The following table gives calculated surface energy and mean nearest-neighbour distance for 6 films with (100) faces. The calculations used PET-OMat-S+D3(BJ) as implemented in UPET.

| crystal | crystal structure | film | surface energy (J/m²) | mean nearest-neighbour distance (Å) |
|---|---|---|---|---|
| PtF4(100) | Fdd2 | 13.9 Å | 0.80 | 1.93 |
| Ga3Sb2P(100) | Imm2 | 8.3 Å | 0.71 | 2.45 |
| K4NaCl5(100) | C2/m | 19.1 Å | 0.47 | 2.97 |
| ZnCd2SeS2(100) | Imm2 | 8.1 Å | 0.54 | 2.39 |
| HfTiO4(100) | Pmma | 7.8 Å | 1.03 | 1.93 |
| RuS2(100) | Pnnm | 4.5 Å | 2.03 | 2.17 |

On the whole, the mean nearest-neighbour distance falls as the surface energy rises, though the trend admits exceptions. One departure from the trend concerns RuS2(100) and PtF4(100). The surface energy is 2.03 J/m² for RuS2(100) and 0.80 J/m² for PtF4(100), while the mean nearest-neighbour distance is 2.17 Å and 1.93 Å respectively, so the mean nearest-neighbour distance of RuS2(100) is larger. RuS2(100) shows the highest surface energy in the table (2.03 J/m²), while K4NaCl5(100) shows the lowest surface energy (0.47 J/m²).